SevenNet calculations with SevenNet-l3i5 give the formation energy, elastic constant C33 and elastic constant C13 of the 21 crystals of space group R3m listed here. Such calculations do not show whether all of these crystals can be made, and some exist only on paper.

| crystal | formation energy (eV/atom) | C33 (GPa) | C13 (GPa) |
|---|---|---|---|
| SnPb3 | 0.1799 | 41.99 | 30.3 |
| AlGa2In2P5 | -0.3609 | 131.80 | 32.7 |
| Ga5As2P3 | -0.3851 | 124.25 | 34.1 |
| ZnHgSeS | -0.4373 | 96.39 | 34.7 |
| InAgTeS | -0.2487 | 70.09 | 39.7 |
| Al4AsP3 | -0.6075 | 151.62 | 45.3 |
| Ge4Sn5C | 0.2944 | 102.11 | 46.0 |
| GeSiC2 | 0.0699 | 435.71 | 77.7 |
| Al2CO | -1.1495 | 224.88 | 89.7 |
| MgHfZn3O6 | -2.1572 | 167.83 | 92.8 |
| Ti5AlSiC3 | -0.8417 | 285.23 | 95.1 |
| Lu2YAlN4 | -1.5705 | 345.92 | 96.8 |
| Si4SnC5 | 0.0447 | 416.16 | 97.2 |
| AlAgAu | -0.1650 | 198.62 | 100.3 |
| AlCoAg | 0.0635 | 251.23 | 101.5 |
| AlNiIrRu | -0.2294 | 360.45 | 102.8 |
| Al2CoCu2 | -0.1065 | 308.41 | 112.7 |
| AlBN2 | -0.9599 | 636.44 | 116.8 |
| V2CoNiSi8 | -0.3578 | 302.93 | 136.7 |
| CrMoSiC | -0.1593 | 340.69 | 170.3 |
| TiCrCN | -0.7397 | 376.74 | 180.3 |

The elastic constant C33 appears unrelated to the formation energy within this set. Crystals that contain tin (3 in total) average 0.1730 eV/atom in formation energy, the others -0.5746 eV/atom. The formation energy ranges from -2.1572 eV/atom for MgHfZn3O6 to 0.2944 eV/atom for Ge4Sn5C.